## Data on Poisson's ratio, Young's modulus and maximum zone-centre phonon frequency without LO shift for crystals of four elements

Listed below are 14 crystals of four elements with their Poisson's ratio, Young's modulus and maximum zone-centre phonon frequency without LO shift, as obtained from Stillinger-Weber calculations in LAMMPS.

| crystal | structure | Poisson's ratio | Young's modulus (GPa) | max. phonon at Γ, no LO shift (cm⁻¹) |
|---|---|---|---|---|
| Cd2Hg2Te3Se | P3m1 | 0.3212 | 48 | 204 |
| Cd5HgTe4Se2 | P3m1 | 0.2993 | 55 | 237 |
| Cd4HgTe3Se2 | R3m | 0.2969 | 57 | 239 |
| Zn3CdHg2Te6 | Cm | 0.3299 | 50 | 269 |
| Zn2Cd2TeSe3 | Cm | 0.2932 | 75 | 307 |
| Zn3HgTe2Se2 | Pm | 0.3247 | 69 | 319 |
| Hg3TeSeS | Imm2 | 0.3496 | 46 | 333 |
| CdHg3TeS3 | P3m1 | 0.3310 | 59 | 359 |
| ZnHg5SeS5 | P2 | 0.3479 | 60 | 406 |
| Zn4Te2SeS | P-42m | 0.3236 | 87 | 407 |
| Zn2CdTe2S | Cm | 0.3187 | 74 | 417 |
| Zn3Cd5SeS7 | P3m1 | 0.2747 | 98 | 443 |
| Zn2CdHgS4 | P-42m | 0.3374 | 74 | 445 |
| Zn7HgTe2S6 | P3m1 | 0.3464 | 93 | 446 |

- Crystals with a higher Young's modulus tend to have a higher maximum zone-centre phonon frequency without LO shift.
- The tendency does not hold in every case. Compare Cd4HgTe3Se2 and Hg3TeSeS: the former has the higher Young's modulus (57 GPa against 46 GPa), but its maximum zone-centre phonon frequency without LO shift is lower (239 cm⁻¹ against 333 cm⁻¹).
- The highest maximum zone-centre phonon frequency without LO shift in the table belongs to Zn7HgTe2S6 (446 cm⁻¹), the lowest maximum zone-centre phonon frequency without LO shift to Cd2Hg2Te3Se (204 cm⁻¹).